The volume per atom, elastic constant C44, elastic constant C33 and Young's modulus of crystals of space group P4/mmm

For 14 crystals of space group P4/mmm, we collect here the volume per atom, elastic constant C44, elastic constant C33 and Young's modulus as calculated with MACE-MPA-0 using MACE.

```
crystal,volume per atom (Å³),C44 (GPa),C33 (GPa),Young's modulus (GPa)
SrAl2SnO6,10.9,35,289.9,138
NbCu6Mo,13.3,91,213.5,114
K2TaVO6,12.4,99,370.3,280
NiPdSi4,15.0,15,188.3,64
Fe3Co2Ni,11.7,132,234.6,210
TiNbCo6,11.9,136,273.8,253
NaLaZr2O6,14.4,47,322.5,183
Ti5Ni3,14.5,55,144.8,104
Ti2CuIr,14.7,75,150.4,84
Ti2ZnNi,14.6,45,143.4,91
KYHf2O6,13.7,66,356.4,216
Zn2SO,13.2,46,173.4,127
Ba3Zr2HfO9,15.2,80,290.2,224
Mg2HfTiO6,12.6,49,346.6,190
```

At one end of the range sits K2TaVO6, with an elastic constant C33 of 370.3 GPa. At the other end is Ti2ZnNi, with 143.4 GPa. There is a general trend for the Young's modulus to be higher where the elastic constant C33 is higher. Not every crystal follows this pattern. Compare Mg2HfTiO6 and TiNbCo6, whose elastic constant C33 values are 346.6 GPa and 273.8 GPa, respectively. Although the elastic constant C33 of Mg2HfTiO6 is higher, its Young's modulus (190 GPa) is lower than that of TiNbCo6 (253 GPa). Of the crystals in the table, 7 contain oxygen. Their mean elastic constant C33 is 307.0 GPa, against 192.7 GPa for the others.